Calculated ionisation energy and band gap for films that contain gallium

This table collects calculated ionisation energy and band gap for 20 films that contain gallium. The method throughout is HSE06@PBE, and the program is GPAW 26.7.0. Before these calculations, the structures had been relaxed with another method, LDA.

\begin{tabular}{lrrrr}
\hline
crystal & crystal structure & film & ionisation energy (eV) & band gap (eV) \\
\hline
RbGaHF3(100) & – & 7 Å, H at the surface & 8.51 & 7.699 \\
GaPO4(110) & C222\_1 & 9.7 Å & 9.41 & 5.970 \\
LiGaO2(11-20) & R-3m & 5.8 Å & 7.23 & 4.274 \\
AlGaO3(11-20) & R3c & 4.9 Å & 8.10 & 3.841 \\
GaInO3(0001) & R-3 & 18.6 Å & 7.36 & 3.471 \\
AlGaInN3(001) & P2\_1 & 14.6 Å & 6.92 & 2.944 \\
AgGaS2(110) & I-42d & 7.9 Å & 6.74 & 2.864 \\
AlGa4As5(010) & Cm & 4.0 Å & 5.69 & 2.303 \\
AlGa2In2As5(010) & Cm & 4.1 Å & 5.60 & 2.263 \\
GaP(10-10) & wurtzite & 13.2 Å & 5.60 & 1.982 \\
GaInN2(11-20) & – & 8 Å, In at the surface & 6.07 & 1.779 \\
GaAs(10-10) & wurtzite & 10.3 Å & 5.22 & 1.671 \\
GaIn2AsP2(010) & Imm2 & 18.3 Å & 5.34 & 1.605 \\
GaAl3As4(010) & Cm & 6.0 Å & 5.82 & 1.588 \\
Al2Ga2In2SbAs5(11-20) & – & 8 Å, Sb at the surface & 5.31 & 1.572 \\
Al2Ga2In2As5N(11-20) & – & 8 Å, N at the surface & 5.45 & 1.551 \\
Ga2AsP(11-20) & R3m & 9.7 Å & 5.46 & 1.400 \\
AlGa2Sb3(11-20) & P3m1 & 8.6 Å & 4.93 & 1.127 \\
GaSb(110) & – & 9 Å, Sb at the surface & 4.76 & 1.044 \\
GaTlSe2(100) & I4/mcm & 11.7 Å & 5.85 & 1.044 \\
\hline
\end{tabular}

Broadly, the band gap follows the ionisation energy: a higher ionisation energy mostly goes with a larger band gap. One exception is GaTlSe2(100). Its ionisation energy is higher than that of GaAs(10-10) (5.85 eV against 5.22 eV), yet its band gap is smaller (1.044 eV against 1.671 eV). The ionisation energy ranges from 4.76 eV for GaSb(110) to 9.41 eV for GaPO4(110).